# Calculated density of states near the Fermi level and maximum atomic spin moment of point defects in crystals that contain aluminium

In the table, 11 point defects in crystals that contain aluminium are given with their density of states near the Fermi level and maximum atomic spin moment, which were obtained from r2SCAN calculations in VASP.

| crystal | crystal structure | defect | DOS within 0.4 eV of the Fermi level (states/eV per atom) | max. spin moment of an atom (μB) |
|---|---|---|---|---|
| AlFe2Mo | I4/mmm | Al-on-Mo antisite, cell of 32 atoms | 0.60 | 2.17 |
| ThAl8Fe4 | I4/mmm | Al vacancy (14-fold site), cell of 25 atoms | 0.56 | 2.21 |
| Ti4Al7Co | Pmmm | 14.3% Zn | 0.52 | 1.65 |
| Al3Co | P4/mmm | Mn-doped, cell of 32 atoms | 0.43 | 2.91 |
| Mn3Al10 | P6_3/mmc | Re-doped, cell of 26 atoms | 0.39 | 2.27 |
| AlMo4S8 | F-43m | Sb-doped, cell of 26 atoms | 0.37 | 0.41 |
| MnAlGe | P4/nmm | Mn vacancy, cell of 23 atoms | 0.33 | 2.85 |
| Al2CoPt | P4/mmm | 25% Pd | 0.29 | 1.01 |
| Al3NiPt | P3m1 | Mn-doped, cell of 30 atoms | 0.26 | 3.35 |
| MnAl2FeRh4 | P4/mmm | Co-doped, cell of 32 atoms | 0.23 | 3.87 |
| Ba2AlOsO6 | Fm-3m | K-doped, cell of 30 atoms | 0.20 | 1.90 |

Of all crystals in the table, Sb-doped AlMo4S8 has the smallest maximum atomic spin moment (0.41 μB) and Co-doped MnAl2FeRh4 the largest (3.87 μB). The maximum atomic spin moment cannot be told from the density of states near the Fermi level here, since no clear relation between the two is found. The 3 crystals that contain manganese have a mean maximum atomic spin moment of 3.00 μB, the others one of 1.95 μB.